### Calculated maximum atomic spin moment and maximum gap near the Fermi level for point defects in crystals that contain selenium

For 13 point defects in crystals that contain selenium I computed the maximum atomic spin moment and maximum gap near the Fermi level using r2SCAN+D3(BJ) as implemented in GPAW. The values are collected below.

```
crystal     crystal structure                              defect  max. spin moment of an atom (μB)  max. gap near the Fermi level (eV)
WSe2                 P6_3/mmc          Ru-doped, cell of 24 atoms                             0.851                               0.256
BiSbTeSe2                 R3m                              25% Ti                             0.750                               0.540
PtSnSe2S2                P2/m          Nb-doped, cell of 24 atoms                             0.620                               0.303
InSe                 P6_3/mmc          Ir-doped, cell of 32 atoms                             0.304                               0.541
SiSe2                  P2_1/c                            6.25% Cl                             0.253                               1.288
Sn4SeS7                    Cm                            7.14% As                             0.217                               0.592
Sn3Se4S2                P-3m1          As-doped, cell of 36 atoms                             0.209                               0.215
GaIn3TeSe3               P3m1          Sb-doped, cell of 32 atoms                             0.160                               0.205
WMo3Se2S6                Pmm2          Bi-doped, cell of 24 atoms                             0.152                               0.540
MoSeS                   P-3m1                            8.33% Sb                             0.136                               0.326
AlPSe4                   I222  Se-on-P antisite, cell of 36 atoms                             0.100                               1.057
Zr2Sn2SeS7               P3m1          In-doped, cell of 36 atoms                             0.085                               0.861
Al4Se3S                    Cm  Al-on-S antisite, cell of 32 atoms                             0.083                               0.403
```

Knowing the maximum atomic spin moment of a crystal in this table tells me little about its maximum gap near the Fermi level. The maximum atomic spin moment ranges from 0.083 μB for the Al-on-S antisite in Al4Se3S to 0.851 μB for Ru-doped WSe2.